Computed elastic constant C13, minimum optical phonon frequency and transverse speed of sound of crystals of four elements

The table lists the elastic constant C13, minimum optical phonon frequency and transverse speed of sound of 11 crystals of four elements, calculated with CHGNet 0.3.0 in the chgnet package.

```
crystal	structure	C13 (GPa)	min. optical phonon at Γ (cm⁻¹)	transverse speed of sound (km/s)
CuSnPF	P4/mmm	50.95	-266.6	1.65
CsGaRu2O6	P4/mmm	72.01	-66.1	3.10
Ti3GeS4O	P-6m2	22.80	-37.9	2.42
Ti2CdNiO6	R3	80.48	96.8	2.86
WSn3Pb3O12	R3	71.44	38.9	2.19
Ti2MnSnO6	R3	72.28	91.3	2.80
MgZnCd2O4	R3m	70.41	37.9	2.14
Ca2TiGeO6	P4/mmm	119.33	-29.8	4.72
TiAl2BiO6	R3	60.50	82.2	2.66
Ba2NbBiO6	P4/mmm	61.99	-311.8	2.31
TiAg2MoO6	P4/mmm	98.75	-213.8	3.15
```

Ranked by elastic constant C13, the crystals largely follow the same ranking in transverse speed of sound, but the match is not exact. WSn3Pb3O12 is an exception to this: its elastic constant C13 is higher than that of TiAl2BiO6 (71.44 GPa against 60.50 GPa), yet its transverse speed of sound is lower (2.19 km/s against 2.66 km/s). The elastic constant C13 ranges from 22.80 GPa for Ti3GeS4O to 119.33 GPa for Ca2TiGeO6. The table reports imaginary phonon frequencies as negative values. A structure with one or more of these is not stable in this form.